Results for crystals that contain nitrogen: minimum direct gaps

The table below lists the minimum direct gaps of 8 crystals that contain nitrogen, which I calculated with r2SCAN in VASP. All calculations used structures that had previously been relaxed with rev-vdW-DF2. The column with the mean atomic mass is determined by the formula of each crystal rather than by the calculations.

```
crystal            minimum direct gap (eV)  mean atomic mass (u)
InB2N3 (Fmm2)                          3.5                  29.7
AlGaB2N4 (Pmm2)                        3.3                  21.8
LiH2NO3 (P2_1/c)                       3.2                  10.1
LaAgNCl (R3m)                          2.7                  74.1
Al3Ga5N8 (Pmm2)                        2.3                  33.9
GaN (zinc blende)                      2.0                  41.9
AgBiNCl (R3m)                          1.6                  91.6
InBN2 (Pmmn)                           0.9                  38.4
```

InB2N3 has the largest minimum direct gap in the table, at 3.5 eV, while the smallest minimum direct gap, 0.9 eV, belongs to InBN2. As a rule, though with some exceptions, I find a lower mean atomic mass for crystals whose minimum direct gap is larger. This does not hold for InB2N3 and LiH2NO3. Although the minimum direct gap of InB2N3 is larger (3.5 eV compared with 3.2 eV), its mean atomic mass of 29.7 u is higher than the 10.1 u of LiH2NO3.